Calculated substitution energy, gap between filled and empty levels and maximum atomic spin moment for point defects in crystals that contain bromine

This page lists the substitution energy, gap between filled and empty levels and maximum atomic spin moment of 9 point defects in crystals that contain bromine. I calculated all values with PBEsol in VASP.

\begin{tabular}{lrrrrr}
\hline
crystal & crystal structure & defect & substitution energy (eV) & gap between filled and empty levels (eV) & max. spin moment of an atom (μB) \\
\hline
CsBrF4 & Immm & Se-doped, cell of 24 atoms & -1.4 & 1.052 & 0.461 \\
CsGeBr3 & R3m & Al-doped, cell of 35 atoms & -0.4 & 0.000 & 0.112 \\
Cs2PtIBr3 & Amm2 & Te-doped, cell of 28 atoms & 1.8 & 0.060 & 0.325 \\
NaAgBr2 & R-3m & Se-doped, cell of 28 atoms & 1.9 & 0.000 & 0.217 \\
Mg2VBr6 & P-31m & Mn-doped, cell of 27 atoms & 2.3 & 0.777 & 4.357 \\
PbBrF & P4/nmm & S-doped, cell of 24 atoms & 2.5 & 0.218 & 0.435 \\
CaBr2 & Pnnm & Se-doped, cell of 24 atoms & 2.6 & 0.738 & 0.483 \\
Cs2BrCl & P4/mmm & O-doped, cell of 32 atoms & 3.1 & 0.930 & 0.671 \\
NaBr & rock salt & Pb-doped, cell of 32 atoms & 3.8 & 0.000 & 0.241 \\
\hline
\end{tabular}

As a rule, the larger the maximum atomic spin moment, the larger the gap between filled and empty levels, although the trend is not strict. One exception is Mn-doped Mg2VBr6: its maximum atomic spin moment is larger than that of Se-doped CsBrF4 (4.357 μB against 0.461 μB), yet its gap between filled and empty levels is smaller (0.777 eV against 1.052 eV). For the defects, I used the neutral state and the pure elements as the source and sink of atoms.